# Crystals of two elements: Fermi velocity and Young's modulus

The table below lists the Fermi velocity and Young's modulus of 11 crystals of two elements, all calculated with LDA in SIESTA 5.4.2.

```
crystal             mean Fermi velocity (×10⁵ m/s)  Young's modulus (GPa)
TaAl3 (I4/mmm)                                3.25                 275.92
PdPt3 (Cu3Au type)                            3.16                 210.93
NbGe (rock salt)                              4.90                 171.70
NbN (wurtzite)                                3.35                 132.95
IrSn2 (fluorite)                              7.58                 101.83
AlAu (R-3m)                                  10.53                  78.37
SiSn (P-3m1)                                  4.52                  57.59
InSb (rock salt)                             10.03                  53.23
Li3In (Fm-3m)                                 8.73                  50.51
GaAu3 (Cu3Au type)                            9.43                  48.91
NiSn (CsCl type)                              6.20                  33.57
```

On the whole, Young's modulus and Fermi velocity pull in opposite directions here: where the Young's modulus is higher, the Fermi velocity is usually lower. Exceptions exist. Take AlAu: its Young's modulus, 78.37 GPa, is higher than that of NiSn, 33.57 GPa. Yet its Fermi velocity, 10.53 ×10⁵ m/s, is higher than that of NiSn, 6.20 ×10⁵ m/s. Of all entries, AlAu has the highest Fermi velocity at 10.53 ×10⁵ m/s, and PdPt3 has the lowest Fermi velocity at 3.16 ×10⁵ m/s.